The values of mean nearest-neighbour distance, surface energy and minimum direct gap below were calculated, not measured. They cover 17 films with (110) faces and were obtained with PBE in VASP.

```
crystal         crystal structure    film  mean nearest-neighbour distance (Å)  surface energy (J/m²)  minimum direct gap (eV)
InSb(110)             zinc blende  11.7 Å                               2.8599                    0.4                    0.499
LiZnN(110)           half-Heusler   8.7 Å                               2.0801                    1.0                    0.554
AlBAs2(110)                  C2/m   3.5 Å                               2.0152                    0.7                    0.617
Sc3In2N5(110)              I4/mmm   9.2 Å                               2.2242                    0.9                    0.674
PbSe(110)               rock salt  13.1 Å                               2.9072                    0.3                    0.966
InP(110)              zinc blende  10.5 Å                               2.5598                    0.6                    1.052
InAgS2(110)                 I-42d   8.4 Å                               2.4615                    0.3                    1.201
GeSnO4(110)                I4_1md   9.4 Å                               1.9111                    0.8                    1.489
Mg2ZnCdO4(110)               P4mm   6.6 Å                               2.1015                    0.6                    1.666
CdS(110)              zinc blende   8.4 Å                               2.5076                    0.3                    1.668
TlI(110)                rock salt  10.1 Å                               3.3663                    0.1                    2.652
ZnBeO2(110)                 I-42d   9.1 Å                               1.7010                    1.0                    2.754
HfTiO4(110)              I4_1/amd   9.6 Å                               1.8699                    0.8                    3.107
RbBr(110)               rock salt   9.9 Å                               3.3931                    0.2                    3.720
HfSiO4(110)              I4_1/amd   4.7 Å                               1.7364                    1.2                    3.949
ScPO4(110)               I4_1/amd   4.7 Å                               1.6520                    0.7                    4.064
K2NaCl3(110)               I4/mmm   6.2 Å                               2.9016                    0.1                    4.817
```

K2NaCl3(110) has the largest minimum direct gap in the table, at 4.817 eV. InSb(110) has the smallest, at 0.499 eV. No clear pattern links the mean nearest-neighbour distance to the minimum direct gap in this set.

Averaged over the 4 crystals that contain indium, the minimum direct gap is 0.857 eV. The remaining crystals give 2.463 eV. PbSe(110) and K2NaCl3(110) have nearly the same mean nearest-neighbour distance, 2.9072 Å and 2.9016 Å. Their minimum direct gap differs clearly: 0.966 eV against 4.817 eV.